For 13 point defects in crystals that contain iron I computed the distance to the site's neighbours, density of states near the Fermi level and maximum atomic spin moment with PBE in VASP 6.6.1, and the results are collected in the table below.

| crystal | crystal structure | defect | mean distance to neighbours (Å) | DOS within 0.4 eV of the Fermi level (states/eV per atom) | max. spin moment of an atom (μB) |
|---|---|---|---|---|---|
| Fe2AsI | – | 25% Te, sheet | 2.6216 | 0.62 | 2.695 |
| Fe7Co | Im-3m | Ga-doped, cell of 32 atoms | 2.5090 | 0.77 | 2.471 |
| AlFeCo2 | Heusler | Ga-doped, cell of 32 atoms | 2.4943 | 0.42 | 2.744 |
| FeSe | NiAs type | Sb-doped, cell of 32 atoms | 2.6399 | 1.11 | 2.416 |
| FeNi3 | I4/mmm | 12.5% Zn | 2.5319 | 1.02 | 2.820 |
| FeCo | CsCl type | 6.25% Pd | 2.5496 | 0.74 | 2.796 |
| FeNi | P4mm | 12.5% Al | 2.5435 | 0.90 | 2.660 |
| FePd | R-3m | Cr-doped, cell of 32 atoms | 2.7401 | 1.05 | 2.947 |
| Fe2Co3 | I4/mmm | 10% Zn | 2.4947 | 0.78 | 2.720 |
| CdFeO2 | R-3m | 25% N | 2.2422 | 0.72 | 3.692 |
| NaFeAs | P4/nmm | Cd-doped, cell of 24 atoms | 3.0401 | 0.67 | 1.841 |
| HfFe2 | cubic Laves | 6.25% Mn | 2.4741 | 0.84 | 1.866 |
| MnFe2Ni7Pd2 | Pm | 14.3% Al | 2.6089 | 0.84 | 3.522 |

The maximum atomic spin moment is largest for CdFeO2 with 25% N, at 3.692 μB, and smallest for Cd-doped NaFeAs, at 1.841 μB. In this table the maximum atomic spin moment and the distance to the site's neighbours show no clear relation to each other.